# Crystals of space group P-3m1: calculated mean nearest-neighbour distance and maximum zone-centre phonon frequency without LO shift

The table below contains 11 crystals of space group P-3m1, together with their mean nearest-neighbour distance and maximum zone-centre phonon frequency without LO shift as calculated in VASP 6.6.1 with PBEsol.

| crystal | mean nearest-neighbour distance (Å) | max. phonon at Γ, no LO shift (cm⁻¹) |
|---|---|---|
| Sc2BN3 | 2.0676 | 743.86 |
| Ag2PtF6 | 2.0831 | 557.78 |
| Rb4PdPtC4 | 2.1548 | 1825.04 |
| LaYO3 | 2.3327 | 543.76 |
| Gd2SeO2 | 2.4309 | 432.53 |
| CoCuSn2 | 2.5480 | 249.01 |
| BaAg2S2 | 2.7138 | 258.90 |
| Ba2SnS3 | 3.0539 | 236.07 |
| Cs2NaCl3 | 3.1792 | 180.89 |
| CaPb2Bi2 | 3.2469 | 117.84 |
| K2AgI3 | 3.2580 | 146.06 |

As a general tendency, the mean nearest-neighbour distance is smaller where the maximum zone-centre phonon frequency without LO shift is higher. The tendency does not hold for every pair. For Rb4PdPtC4, the maximum zone-centre phonon frequency without LO shift is higher than for Sc2BN3 (1825.04 cm⁻¹ and 743.86 cm⁻¹), but the mean nearest-neighbour distance is larger (2.1548 Å and 2.0676 Å). The highest maximum zone-centre phonon frequency without LO shift in the table belongs to Rb4PdPtC4, at 1825.04 cm⁻¹, and the lowest to CaPb2Bi2, at 117.84 cm⁻¹.